This section reports the maximum zone-centre phonon frequency without LO shift, elastic constant C13, transverse speed of sound and lattice parameter c of 12 crystals of the WC type. The values were computed at the SevenNet-0 level using SevenNet 0.13.0.

<table>
<tr><th>crystal</th><th>max. phonon at Γ, no LO shift (cm⁻¹)</th><th>C13 (GPa)</th><th>transverse speed of sound (km/s)</th><th>c (Å)</th></tr>
<tr><td>CuAg</td><td>200</td><td>77.64</td><td>1.61</td><td>4.4239</td></tr>
<tr><td>RhW</td><td>199</td><td>221.55</td><td>1.80</td><td>4.4230</td></tr>
<tr><td>CuRh</td><td>242</td><td>128.19</td><td>2.33</td><td>4.3036</td></tr>
<tr><td>FePd</td><td>228</td><td>98.47</td><td>2.18</td><td>4.2694</td></tr>
<tr><td>CoCu</td><td>248</td><td>85.80</td><td>2.33</td><td>4.2282</td></tr>
<tr><td>NiPd</td><td>231</td><td>119.65</td><td>2.17</td><td>4.2112</td></tr>
<tr><td>CoW</td><td>221</td><td>258.61</td><td>2.08</td><td>4.1599</td></tr>
<tr><td>CoRh</td><td>260</td><td>71.39</td><td>2.32</td><td>4.1381</td></tr>
<tr><td>MoP</td><td>328</td><td>222.10</td><td>3.11</td><td>3.1939</td></tr>
<tr><td>WN</td><td>309</td><td>234.11</td><td>2.46</td><td>2.9100</td></tr>
<tr><td>NbN</td><td>576</td><td>196.14</td><td>4.36</td><td>2.9055</td></tr>
<tr><td>MoN</td><td>374</td><td>224.78</td><td>3.40</td><td>2.8508</td></tr>
</table>

Crystals with a higher transverse speed of sound tend to have a higher maximum zone-centre phonon frequency without LO shift as well. CuRh and CoRh run against this tendency. CuRh has the higher transverse speed of sound (2.33 km/s against 2.32 km/s), yet its maximum zone-centre phonon frequency without LO shift is lower (242 cm⁻¹ against 260 cm⁻¹).

Averaged over the 3 crystals that contain nitrogen, the maximum zone-centre phonon frequency without LO shift is 420 cm⁻¹. The remaining crystals average 240 cm⁻¹. The maximum zone-centre phonon frequency without LO shift ranges from 199 cm⁻¹ for RhW to 576 cm⁻¹ for NbN.